### Crystals with the half-Heusler structure: lattice parameter a, density and band gap

This screening covers 13 crystals with the half-Heusler structure. For each crystal, the lattice parameter a, density and band gap were computed at the rSCAN level using GPAW.

| crystal | a (Å) | density (g/cm³) | band gap (eV) |
|---|---|---|---|
| NiMoSi | 5.5738 | 7.0 | 0.00 |
| NiReAs | 5.6148 | 12.0 | 0.00 |
| NiReSb | 5.8393 | 12.2 | 0.00 |
| ScCuSn | 6.1948 | 6.3 | 0.00 |
| ScAgSn | 6.4789 | 6.6 | 0.00 |
| LuNiBi | 6.3501 | 11.5 | 0.20 |
| ScAuSn | 6.4685 | 8.9 | 0.22 |
| ScNiBi | 6.2076 | 8.7 | 0.26 |
| YNiSb | 6.3211 | 7.1 | 0.40 |
| ScPtSb | 6.3534 | 9.4 | 0.72 |
| TiNiSi | 5.5381 | 5.3 | 0.88 |
| TiPtSi | 5.8702 | 8.9 | 1.06 |
| HfRhSb | 6.2675 | 10.9 | 1.23 |

3 crystals in the table contain tin. Their mean band gap is 0.07 eV. The remaining crystals average 0.47 eV. Within this set, the lattice parameter a does not follow the band gap in any evident way.